## Computed mean nearest-neighbour distance, density, formation energy and effective hole mass across a set of crystals of space group C2/m that contain oxygen

All values of mean nearest-neighbour distance, density, formation energy and effective hole mass in this table come from r2SCAN calculations performed with VASP 6.6.1 on 8 crystals of space group C2/m that contain oxygen.

| crystal | mean nearest-neighbour distance (Å) | density (g/cm³) | formation energy (eV/atom) | hole mass (mₑ) |
|---|---|---|---|---|
| HfSiSn2O8 | 1.9016 | 7.2 | -2.561 | 1.69 |
| TiSiO4 | 1.8064 | 3.9 | -3.016 | 1.93 |
| ZrGe3O8 | 1.9095 | 5.9 | -2.259 | 1.55 |
| HfWO5 | 1.8899 | 7.5 | -2.950 | 2.19 |
| In2Ge2O7 | 1.8177 | 5.6 | -1.865 | 1.37 |
| TiGe3O8 | 1.8921 | 5.7 | -2.215 | 1.45 |
| Al4GeO8 | 1.7939 | 4.0 | -3.016 | 4.45 |
| ZrHfTi2O8 | 1.9897 | 5.9 | -3.431 | 1.96 |

- Among these crystals, In2Ge2O7 has the highest formation energy, -1.865 eV/atom, and ZrHfTi2O8 the lowest formation energy, -3.431 eV/atom.
- Crystals with a larger effective hole mass tend to have a lower formation energy.
- Compared with TiSiO4, HfWO5 has a larger effective hole mass (2.19 mₑ vs. 1.93 mₑ) and still a higher formation energy (-2.950 eV/atom vs. -3.016 eV/atom), contrary to the trend.
- The 4 crystals that contain germanium have a mean formation energy of -2.339 eV/atom, compared with -2.990 eV/atom for the rest.